We calculated the volume per atom and density of 15 crystals that contain zirconium with PBEsol, using VASP 6.6.1, and the results are collected in the table. The mean atomic mass comes straight from the formula and is not an outcome of the calculations.

| crystal | structure | mean atomic mass (u) | volume per atom (Å³) | density (g/cm³) |
|---|---|---|---|---|
| ZrHfO4 | C2 | 55.62 | 30.2 | 3.06 |
| Na2ZrSe3 | P-1 | 62.35 | 23.5 | 4.41 |
| LiZr2Sb3 | P-4m2 | 92.44 | 22.2 | 6.92 |
| ZrTi3S7O | Cm | 39.60 | 19.7 | 3.33 |
| ZrAl | CsCl type | 59.10 | 18.9 | 5.20 |
| ZrTiSi4 | P-1 | 41.91 | 15.2 | 4.57 |
| SrZrTiPbO6 | F-43m | 52.99 | 13.0 | 6.77 |
| Ce3ZrO8 | P4/mmm | 53.30 | 12.5 | 7.07 |
| ZrSi4GeN8 | Pm | 27.73 | 11.8 | 3.89 |
| ZrHfN2 | Pmmn | 74.43 | 11.6 | 10.68 |
| ZrNb3C4 | R-3m | 52.25 | 11.4 | 7.62 |
| ZrNb2N3 | Amm2 | 53.18 | 11.1 | 7.97 |
| Zr2HfSiO8 | Amm2 | 43.08 | 10.6 | 6.76 |
| Zr2HfSiO8 | R-3m | 43.08 | 10.1 | 7.12 |
| Zr2HfMoB8 | Pmmm | 45.28 | 9.6 | 7.84 |

The density and the volume per atom tend to run against each other. Where the density is higher, the volume per atom is mostly smaller. LiZr2Sb3 does not fit this tendency: its density is higher than that of ZrSi4GeN8 (6.92 g/cm³ against 3.89 g/cm³), yet its volume per atom is larger (22.2 Å³ against 11.8 Å³). That LiZr2Sb3 is denser than ZrSi4GeN8 despite its larger volume per atom follows from its heavier atoms. The mean atomic mass is 92.44 u for LiZr2Sb3 and 27.73 u for ZrSi4GeN8, and since density is mean atomic mass divided by volume per atom, this accounts for the difference. ZrHfN2 and Zr2HfSiO8 (R-3m) also fail to follow the pattern. The values 10.68 g/cm³ and 7.12 g/cm³ give ZrHfN2 the higher density, but ZrHfN2 reaches a volume per atom of 11.6 Å³, which is larger than the 10.1 Å³ of Zr2HfSiO8 (R-3m). In ZrHfN2 the atoms occupy more room than in Zr2HfSiO8 (R-3m), yet ZrHfN2 is the denser of the two. The heavier average mass of its atoms, 74.43 u against 43.08 u, explains this fully, because density is the mean atomic mass over the volume per atom. Of all the crystals listed, ZrHfO4 has the largest volume per atom (30.2 Å³) and Zr2HfMoB8 the smallest (9.6 Å³).